The table below lists the gap between filled and empty levels, maximum shift of a host atom and outward shift of the neighbours of 6 point defects in crystals that contain zinc, all calculated with PBE in VASP.

| crystal | crystal structure | defect | gap between filled and empty levels (eV) | max. shift of a host atom (Å) | mean outward shift of neighbours (Å) |
|---|---|---|---|---|---|
| ZnGaTlO4 | R3m | Tl-on-Ga antisite, cell of 28 atoms | 0.13 | 0.199 | 0.190 |
| BaZnAsF | P4/nmm | F vacancy, cell of 31 atoms | 0.00 | 0.211 | 0.188 |
| Mg2ZnS3 | Immm | Zn-on-S antisite (site 2 of 2), cell of 30 atoms | 0.06 | 0.372 | 0.102 |
| MgZnO2 | P3m1 | Mg-on-Zn antisite, cell of 36 atoms | 1.89 | 0.039 | -0.021 |
| Mg2ZnO3 | P-3m1 | Mg-on-Zn antisite, cell of 24 atoms | 3.10 | 0.027 | -0.027 |
| ZnTe | I-4m2 | Zn-on-Te antisite, −1% biaxial strain in the (001) plane, cell of 32 atoms | 0.72 | 0.696 | -0.228 |

As a rule, crystals with a larger gap between filled and empty levels have a smaller outward shift of the neighbours, though there are exceptions. Not every pair follows this. The outward shift of the neighbours of the Tl-on-Ga antisite in ZnGaTlO4 (0.190 Å) is larger than that of the F vacancy in BaZnAsF (0.188 Å), even though the Tl-on-Ga antisite in ZnGaTlO4 has a larger gap between filled and empty levels, 0.13 eV against 0.00 eV. The outward shift of the neighbours ranges from -0.228 Å for the Zn-on-Te antisite in ZnTe up to 0.190 Å for the Tl-on-Ga antisite in ZnGaTlO4.